**Crystals that contain copper compared by mean nearest-neighbour distance, effective electron mass and density**

The table lists the mean nearest-neighbour distance, effective electron mass and density of 16 crystals that contain copper, calculated with PBE in SIESTA 5.4.2. Mean atomic masses come from the chemical formulas, not from the calculations.

```
crystal        structure  mean nearest-neighbour distance (Å)  mean atomic mass (u)  electron mass (mₑ)  density (g/cm³)
Na3CuI4             R-3m                                3.107                    80                0.26            4.286
Rb5CuSe3           P-62m                                3.011                    81                0.23            3.318
K2CuAs              Cmcm                                2.883                    54                0.30            3.218
Cu4Br3Cl           Pm-3m                                2.686                    66                0.31            5.667
Na6LiCuS4           C2/m                                2.520                    28                0.34            2.014
TaCu3Se4           P-43m                                2.478                    86                1.02            6.066
LiCu2Ag2Cl5           Cm                                2.412                    53                0.38            4.009
MgCdCu4Si2Se8         Pm                                2.399                    67                0.09            4.848
Li2Cu2AgCl5         C2/m                                2.378                    43                0.38            3.268
TaCu3S4            P-43m                                2.344                    62                1.24            4.844
Li2TiCu2S4            Cm                                2.336                    35                1.35            3.043
Cs2CuAuO2           C2/m                                2.276                    93                1.25            5.330
NaCu3O2             R-3m                                1.914                    41                2.28            4.533
CuRhO2              R-3m                                1.914                    50                0.51            6.811
AlCuO2              R-3m                                1.898                    31                0.61            4.947
NaCuH2S2            Pccm                                1.791                    25                0.38            2.546
```

In this set, the effective electron mass is largest for NaCu3O2 (2.28 mₑ) and smallest for MgCdCu4Si2Se8 (0.09 mₑ). Across the table, mean nearest-neighbour distance and effective electron mass mostly move in opposite directions, a larger mean nearest-neighbour distance usually meaning a smaller effective electron mass. Compare TaCu3S4 and NaCuH2S2: TaCu3S4 has the larger mean nearest-neighbour distance, 2.344 Å against 1.791 Å, yet its effective electron mass of 1.24 mₑ is larger than the 0.38 mₑ found for NaCuH2S2. Another exception is Cu4Br3Cl. Compared with MgCdCu4Si2Se8, it has a larger mean nearest-neighbour distance, 2.686 Å against 2.399 Å, yet an effective electron mass that is larger, 0.31 mₑ against 0.09 mₑ. The mean nearest-neighbour distance of NaCu3O2 is 1.914 Å and that of AlCuO2 is 1.898 Å, nearly equal, but the effective electron masses differ clearly, 2.28 mₑ versus 0.61 mₑ.

Calculations of this kind do not show whether all of these crystals can be made, and some exist only on paper.